The table lists elastic constant C44 and transverse speed of sound for 20 crystals of space group R3m, calculated with PET-OMAD-S in UPET 0.3.1. Whether each crystal can be synthesized is not established by these calculations, and some are known only on paper.

| crystal | C44 (GPa) | transverse speed of sound (km/s) |
|---|---|---|
| InAuP2 | 6.77 | 1.310 |
| Mg6HgTe7 | 8.05 | 1.446 |
| Tl3BiSe3 | 8.61 | 1.006 |
| CdHgTeSe | 9.53 | 1.322 |
| Hg4Te2SeS | 10.40 | 1.244 |
| MgZnTe2 | 12.97 | 1.822 |
| Ga4CdBi4S | 14.30 | 1.550 |
| Mg4CdS5 | 15.51 | 2.493 |
| Ga3InBi3P | 16.37 | 1.608 |
| Al4TeSeC2 | 20.32 | 3.046 |
| In4SbAs2P | 20.97 | 2.078 |
| GaInAs2 | 25.12 | 2.306 |
| Al3InAs4 | 27.74 | 2.729 |
| MgSiGe | 28.87 | 3.101 |
| Ga3In2As2P3 | 28.92 | 2.627 |
| Si3Ge | 42.75 | 3.896 |
| LuScPt2Bi2 | 43.44 | 1.915 |
| B4Sb2AsP | 77.72 | 3.932 |
| YSc2GaN4 | 79.94 | 4.048 |
| Ti3Ta2Nb2N7 | 187.97 | 3.755 |

Transverse speed of sound: maximum 4.048 km/s (YSc2GaN4), minimum 1.006 km/s (Tl3BiSe3). Crystals with a higher transverse speed of sound mostly have a higher elastic constant C44 as well. Compare Al4TeSeC2 and LuScPt2Bi2: transverse speed of sound 3.046 km/s against 1.915 km/s, elastic constant C44 20.32 GPa against 43.44 GPa. Here the higher transverse speed of sound comes with an elastic constant C44 that is lower. Of the crystals listed, 3 contain mercury. Their mean transverse speed of sound is 1.337 km/s, against 2.542 km/s for the others.